### Crystals of space group Imm2 that contain nitrogen compared by band gap and minimum optical phonon frequency

Here we collect calculated values of the band gap and minimum optical phonon frequency for 8 crystals of space group Imm2 that contain nitrogen. Every value comes from GFN1-xTB calculations run in tblite.

| crystal | band gap (eV) | min. optical phonon at Γ (cm⁻¹) |
|---|---|---|
| B3PN2 | 3.2 | 352 |
| B5P3N2 | 2.1 | 235 |
| B3P2N | 2.1 | 266 |
| AlB3PN3 | 1.6 | -226 |
| B5As2N3 | 1.4 | 186 |
| B5As3N2 | 1.3 | 151 |
| GaB3P2N2 | 0.8 | -67 |
| B3SbN4 | 0.0 | -131 |

As a general trend, a crystal with a larger band gap tends to have a higher minimum optical phonon frequency too. The trend does not hold for AlB3PN3 and B5As3N2. Although the band gap of AlB3PN3 is larger (1.6 eV against 1.3 eV), its minimum optical phonon frequency of -226 cm⁻¹ is lower than the 151 cm⁻¹ of B5As3N2. For the minimum optical phonon frequency, the extremes are B3PN2 (352 cm⁻¹) and AlB3PN3 (-226 cm⁻¹), the former being the highest and the latter the lowest. In the table, a negative frequency stands for an imaginary one. An imaginary frequency means that the structure is not stable in this form.